### Table of density, formation energy and volume per atom for crystals of space group P4mm

This page collects calculated density, formation energy and volume per atom for 16 crystals of space group P4mm. The calculations used rev-vdW-DF2 in VASP.

| crystal | density (g/cm³) | formation energy (eV/atom) | volume per atom (Å³) |
|---|---|---|---|
| Fe2TeSe | 6.83 | -0.14 | 19.353 |
| Mn2GePbO6 | 6.82 | -1.52 | 11.824 |
| LaFeO3 | 6.63 | -2.57 | 12.152 |
| Cd7SnSe6S2 | 6.53 | -0.52 | 22.947 |
| Cr2GePbO6 | 6.38 | -1.66 | 12.494 |
| V2TeI2O | 6.13 | -1.01 | 22.541 |
| VSbO3 | 6.05 | -1.79 | 12.111 |
| Sb4PI | 6.03 | 0.11 | 29.616 |
| Ge4SnTe4Se | 5.80 | 0.08 | 28.572 |
| ZnCdGeO3 | 5.63 | -0.97 | 14.661 |
| Zn2CdSn3O6 | 5.59 | -1.18 | 17.203 |
| GaInO2 | 5.52 | -1.15 | 16.291 |
| Zn3Sn5O8 | 5.51 | -1.33 | 17.281 |
| CoSbS3 | 4.79 | -0.24 | 19.215 |
| MgSn2O3 | 4.77 | -1.77 | 17.973 |
| MgCuS2 | 3.08 | -0.55 | 20.478 |

On the whole, the volume per atom is larger in crystals whose formation energy is higher. ZnCdGeO3 breaks the pattern when set beside MgSn2O3. Its formation energy is higher (-0.97 eV/atom against -1.77 eV/atom). Its volume per atom, however, is smaller (14.661 Å³ against 17.973 Å³). Sb4PI has the largest volume per atom here (29.616 Å³). Mn2GePbO6 has the smallest (11.824 Å³).